For 16 crystals that contain magnesium, I calculated the volume per atom and density with PET-MAD-S 1.6 in UPET, and the results are in the table below. Only the mean atomic mass is not a result of the calculations, since it follows from the formula.

```
crystal          structure  volume per atom (Å³)  density (g/cm³)  mean atomic mass (u)
Mg3B2O6               Pnnm                   9.3            3.104                  17.3
MgSO4                  I-4                  16.8            1.988                  20.1
Mg3Al2N4              C2/c                  10.8            3.110                  20.3
MgTi2ZnO6               R3                  10.3            4.556                  28.1
Mg6ZnCdO8           P4/mmm                  10.0            4.707                  28.2
Mg4Si2GeSnN8            P1                  11.7            4.051                  28.5
Mg3Al2S6              Pnnm                  20.4            2.366                  29.0
Mg5ZnBiAsP2           Amm2                  24.0            3.679                  53.3
MgCd2SnO4             P4mm                  14.7            6.109                  54.0
MgCd2S3               P3m1                  24.4            3.909                  57.6
MgZr               WC type                  22.5            4.270                  57.8
Li2MgPb           P6_3/mmc                  22.6            4.505                  61.3
MgCd2SeS2            I-4m2                  25.5            4.259                  65.4
MgSc3Ag4             Im-3m                  19.7            6.214                  73.8
MgAgSb        half-Heusler                  23.0            6.113                  84.6
MgCu2GeTe4             I-4                  28.5            5.357                  91.8
```

Of all the crystals here, MgCu2GeTe4 has the largest volume per atom (28.5 Å³) and Mg3B2O6 the smallest (9.3 Å³). Where the volume per atom is larger, the mean atomic mass tends to be higher too. Mg5ZnBiAsP2 doesn't follow this. Its volume per atom is larger than that of MgSc3Ag4 (24.0 Å³ against 19.7 Å³), yet its mean atomic mass, 53.3 u, is lower than the 73.8 u of MgSc3Ag4. A mean volume per atom of 12.2 Å³ holds for the 5 crystals that contain oxygen, compared with 21.2 Å³ for the others.